### Crystals of space group Cm that contain phosphorus compared by volume per atom and density

The table below gives the volume per atom and density of 6 crystals of space group Cm that contain phosphorus, calculated with PBE in VASP. The mean atomic mass follows from the formula of each crystal and was not calculated.

```
crystal	mean atomic mass (u)	volume per atom (Å³)	density (g/cm³)
GaIn5Sb5P	107	33.56	5.3
Ga2In3Sb2P3	82	27.92	4.9
Ga2In2SbP3	73	25.62	4.7
AlGa2InP4	51	22.14	3.8
Ga4P3N	48	18.41	4.4
AlB5P6	22	13.12	2.8
```

You will see that density and volume per atom tend to rise together: where the density is higher, the volume per atom is mostly larger as well. The tendency does not hold everywhere. Take Ga4P3N and AlGa2InP4: Ga4P3N has the higher density, 4.4 g/cm³ against 3.8 g/cm³, but its volume per atom of 18.41 Å³ is smaller than the 22.14 Å³ of AlGa2InP4. Recall the relation we use throughout: density equals mean atomic mass over volume per atom. If the mass is in u and the volume in Å³, the factor 1.6605 converts the result to g/cm³. The 3 crystals that contain antimony have a mean density of 5.0 g/cm³. For the others the mean is 3.7 g/cm³. Of all the crystals listed, GaIn5Sb5P has the highest density (5.3 g/cm³) and AlB5P6 the lowest (2.8 g/cm³).